I ran WC calculations in FLEUR MaX-R8.1 for 7 crystals that contain zinc and collected their maximum atomic spin moments in the table below. I did not relax the structures with the method used for these numbers. They were relaxed with PBEsol first. The mean atomic mass column comes straight from the formula, not from the calculations.

| crystal | max. spin moment of an atom (μB) | mean atomic mass (u) |
|---|---|---|
| Mn6ZnAlC2 (P4/mmm) | 2.1 | 45 |
| LaVZn2 (P4/mmm) | 1.6 | 80 |
| ZnCo (CsCl type) | 0.6 | 62 |
| Mn6ZnGaC2 (P4/mmm) | 2.1 | 49 |
| ZnFe2Co4Si (P4/mmm) | 2.7 | 55 |
| Li4ZnFeO4 (P-3m1) | 3.5 | 21 |
| Mn6ZnInC2 (P4/mmm) | 1.7 | 53 |

On the whole, the maximum atomic spin moment is smaller where the mean atomic mass is higher. One pair that does not fit is ZnFe2Co4Si (mean atomic mass 55 u, maximum atomic spin moment 2.7 μB) and Mn6ZnAlC2 (mean atomic mass 45 u, maximum atomic spin moment 2.1 μB). The mean atomic mass of ZnFe2Co4Si is higher, and still its maximum atomic spin moment is larger. Of all entries, Li4ZnFeO4 comes out with the largest maximum atomic spin moment (3.5 μB). The smallest maximum atomic spin moment is that of ZnCo, at 0.6 μB.